## Computed surface energy, electron affinity and ionisation energy of selected films that contain germanium

For each of 10 films that contain germanium, the table records the surface energy, electron affinity and ionisation energy as calculated with PBEsol in GPAW 26.7.0.

```
crystal            crystal structure    film  surface energy (J/m²)  electron affinity (eV)  ionisation energy (eV)
GeTe(001)                  rock salt   4.3 Å                   0.28                     4.0                   4.355
HfGeTe4(110)                  Cmc2_1   3.8 Å                   0.46                     3.9                   5.066
TiGeO4(100)                     Cmmm   6.4 Å                   0.52                     5.2                   7.818
MgGeO3(001)                     C2/m   6.2 Å                   0.61                     4.0                   7.014
CdGeN2(11-20)                   P3m1   4.9 Å                   0.97                     5.1                   5.371
BaPtGe(001)                    P2_13   6.7 Å                   0.98                     3.0                   3.033
GeO2(100)                     rutile   6.6 Å                   1.10                     6.1                   8.480
SiGeN2O(001)                    P2_1  14.4 Å                   1.61                     3.7                   6.539
Hf2CoCuGe2(11-20)                R3m   8.2 Å                   2.27                     4.1                   4.177
MgGeN2(11-20)                   R-3m   7.4 Å                   2.29                     4.0                   4.322
```

The surface energy ranges from 0.28 J/m² for GeTe(001) to 2.29 J/m² for MgGeN2(11-20). Within this set, knowing the surface energy of a crystal says little about its ionisation energy. With a surface energy of 0.97 J/m², CdGeN2(11-20) nearly matches BaPtGe(001) (0.98 J/m²). Its ionisation energy of 5.371 eV, however, is clearly different from the 3.033 eV of BaPtGe(001).